Calculated density of states near the Fermi level and work function of 15 films that contain niobium. Method r2SCAN+rVV10, program VASP. Before these calculations, all structures were relaxed with PBE.

```
crystal,crystal structure,film,DOS within 0.2 eV of the Fermi level (states/eV per atom),work function (eV)
TiNbC2(10-10),R-3m,5.4 Å,0.6,4.1
NbMoAs4(100),C2/m,4.2 Å,1.0,4.4
Nb2CN(100),C2/m,20.0 Å,0.4,3.5
NbWSi4(010),Cmmm,12.1 Å,0.4,4.4
NbSiC2(11-20),R3m,4.8 Å,0.2,4.3
Nb3Mo4(001),C2/m,14.2 Å,0.7,3.7
NbGe2(0001),P6_222,9.1 Å,0.8,4.3
TiTaNbC3(110),I4mm,6.7 Å,0.2,3.6
Ti2Nb5(001),–,"12 Å, Ti at the surface",1.2,3.4
Ta2NbSi6(001),C222,6.6 Å,0.8,4.3
Nb3B2(100),P4/mbm,12.4 Å,0.5,3.9
TiNbSi4(110),F222,8.4 Å,0.4,4.3
NbW2Mo2(100),–,"13 Å, Nb at the surface",0.7,3.7
Ta2NbSiC2(110),I4mm,4.4 Å,0.5,4.4
TaNb3(110),Fm-3m,9.4 Å,1.3,4.8
```

Between work function and density of states near the Fermi level there is no clear trend in these data.